Listed below are 11 crystals that contain phosphorus. For each, the effective electron mass and mean nearest-neighbour distance were calculated with PBEsol, using VASP.

| crystal | electron mass (mₑ) | mean nearest-neighbour distance (Å) |
|---|---|---|
| Li3PO4 (I4/mmm) | 1.054 | 1.7999 |
| Hg3PBrO4 (P2_13) | 0.972 | 1.9313 |
| Na2AsPH8O10 (Pm) | 0.668 | 1.2918 |
| CsPH2O4 (P2_1/m) | 0.471 | 1.4701 |
| Ca3SbPO8 (R3m) | 0.456 | 1.8403 |
| Al5InAs5P (Pm) | 0.313 | 2.4440 |
| Al3InAs2P2 (Amm2) | 0.309 | 2.4196 |
| Cs2Zr2Au2PN3 (Fmm2) | 0.292 | 2.2526 |
| Al4GaSb2AsP2 (C2) | 0.185 | 2.4626 |
| Ga5InP6 (R3) | 0.157 | 2.3666 |
| Al3Ga2As4P (I-4m2) | 0.137 | 2.4326 |

Among these crystals, the mean nearest-neighbour distance is largest for Al4GaSb2AsP2 (2.4626 Å). It is smallest for Na2AsPH8O10 (1.2918 Å). Crystals with a larger effective electron mass mostly have a smaller mean nearest-neighbour distance. This is a tendency, and exceptions occur. Al5InAs5P and Ga5InP6 form an exception. The effective electron mass of Al5InAs5P is 0.313 mₑ, against 0.157 mₑ for Ga5InP6. The mean nearest-neighbour distance of Al5InAs5P is 2.4440 Å, which is larger than the 2.3666 Å of Ga5InP6.